# Maximum shift of a host atom and gap between filled and empty levels of point defects in crystals that contain scandium

Listed below are the maximum shift of a host atom and gap between filled and empty levels of 11 point defects in crystals that contain scandium. The values were calculated with the unnamed code at the r2SCAN level.

```
crystal    crystal structure                                             defect  max. shift of a host atom (Å)  gap between filled and empty levels (eV)
ScPdSb          half-Heusler                  Cu interstitial, cell of 25 atoms                          0.041                                     0.000
Sc2O3                   Ia-3                        O vacancy, cell of 39 atoms                          0.059                                     1.163
ScGaO3                    Cm  Ga-on-Sc antisite (6-fold site), cell of 30 atoms                          0.124                                     3.419
Ba2ScTaO6             P4/mmm                       Ba vacancy, cell of 29 atoms                          0.142                                     0.000
ScHfTaO6              P4_2nm                       Sc vacancy, cell of 35 atoms                          0.178                                     0.000
Sc2SeO2               I4/mmm                       Sc vacancy, cell of 44 atoms                          0.181                                     0.000
ScAl3C3             P6_3/mmc          C vacancy (3-fold site), cell of 55 atoms                          0.223                                     0.000
ScAl2InO6                 R3         Al vacancy (site 2 of 2), cell of 39 atoms                          0.356                                     0.464
Sc4AlN5                 R-3m                   O interstitial, cell of 41 atoms                          0.406                                     0.437
Sc3GaO6                  R-3                        O vacancy, cell of 39 atoms                          0.636                                     2.943
Sc5GaN6                P-3m1                   F interstitial, cell of 49 atoms                          2.148                                     0.000
```

The maximum shifts of a host atom range from 0.041 Å for the Cu interstitial in ScPdSb to 2.148 Å for the F interstitial in Sc5GaN6. The gaps between filled and empty levels are not ordered in any evident manner by the maximum shifts of a host atom. The 3 crystals that contain gallium show a mean maximum shift of a host atom of 0.969 Å, compared with 0.198 Å for the remaining ones.